**Band gaps for a set of crystals that contain scandium**

For 10 crystals that contain scandium, we calculated the band gaps with PBE, using SIESTA. The results are collected in the table. The crystal structures were relaxed beforehand with PBEsol, a different method from the one used for these calculations. The mean atomic mass follows from the formula of each crystal, so it is not a calculated result. Keep in mind that PBE usually gives band gaps that are smaller than measured. Keep in mind that these results do not show whether every crystal here can actually be made, and some are known only from calculations.

<table>
<tr><th>crystal</th><th>structure</th><th>band gap (eV)</th><th>mean atomic mass (u)</th></tr>
<tr><td>ScTaGe2O8</td><td>I-4</td><td>3.45</td><td>41.60</td></tr>
<tr><td>Sc9AlIn2N12</td><td>C2/m</td><td>0.63</td><td>34.55</td></tr>
<tr><td>YScAlN3</td><td>C2/m</td><td>0.30</td><td>33.81</td></tr>
<tr><td>ScAlN2</td><td>C2/m</td><td>0.73</td><td>24.99</td></tr>
<tr><td>ScIr3</td><td>Cu3Au type</td><td>0.00</td><td>155.40</td></tr>
<tr><td>Sc2Zr2Al3</td><td>P6/mmm</td><td>0.00</td><td>50.47</td></tr>
<tr><td>ScAlN2</td><td>I4_1/amd</td><td>0.90</td><td>24.99</td></tr>
<tr><td>MgScGe2</td><td>Amm2</td><td>0.00</td><td>53.63</td></tr>
<tr><td>Sc2Hf3PC4</td><td>R3m</td><td>0.00</td><td>70.44</td></tr>
<tr><td>ScFeS3</td><td>cubic perovskite</td><td>0.00</td><td>39.40</td></tr>
</table>

Crystals with a larger band gap tend to have a lower mean atomic mass. Not every pair fits. Take ScTaGe2O8 (band gap 3.45 eV, mean atomic mass 41.60 u) and YScAlN3 (band gap 0.30 eV, mean atomic mass 33.81 u): ScTaGe2O8 has the larger band gap, yet its mean atomic mass is higher.